### Calculated maximum shift of a host atom and defect formation energy for titanium vacancies in crystals that contain tungsten

Here, 7 titanium vacancies in crystals that contain tungsten are listed with their maximum shift of a host atom and defect formation energy. Each value was computed with PET-OMat-S in UPET.

```
crystal    crystal structure                                      defect  max. shift of a host atom (Å)  defect formation energy (eV)
TiTaW                   Imma                Ti vacancy, cell of 35 atoms                            0.2                           2.5
Ti3WN4                 P-3m1  Ti vacancy (site 2 of 2), cell of 31 atoms                            0.2                           2.8
TiW2                    Cmmm                Ti vacancy, cell of 35 atoms                            0.1                           3.4
Ti3WC2                  Ima2  Ti vacancy (site 2 of 2), cell of 23 atoms                            0.1                           4.2
HfTiW4                 F-43m                Ti vacancy, cell of 23 atoms                            0.0                           4.9
TiWC2                  P-6m2                Ti vacancy, cell of 31 atoms                            0.1                           5.1
HfTi5W2C8               C2/m  Ti vacancy (site 3 of 3), cell of 31 atoms                            0.1                           7.5
```

The defect formation energy and the maximum shift of a host atom seem to move in opposite directions. There may be exceptions to this. The trend does not hold for the Ti vacancy in HfTi5W2C8 and the Ti vacancy in HfTiW4. The Ti vacancy in HfTi5W2C8 has a defect formation energy of 7.5 eV, while the Ti vacancy in HfTiW4 has 4.9 eV. However, the Ti vacancy in HfTi5W2C8 has a maximum shift of a host atom of 0.1 Å, which is larger than the 0.0 Å of the Ti vacancy in HfTiW4. The highest defect formation energy in the table belongs to the Ti vacancy in HfTi5W2C8 (7.5 eV). The lowest defect formation energy belongs to the Ti vacancy in TiTaW (2.5 eV). The mean defect formation energy differs between two groups. It is 5.6 eV for the 3 crystals that contain carbon. It is 3.4 eV for the others.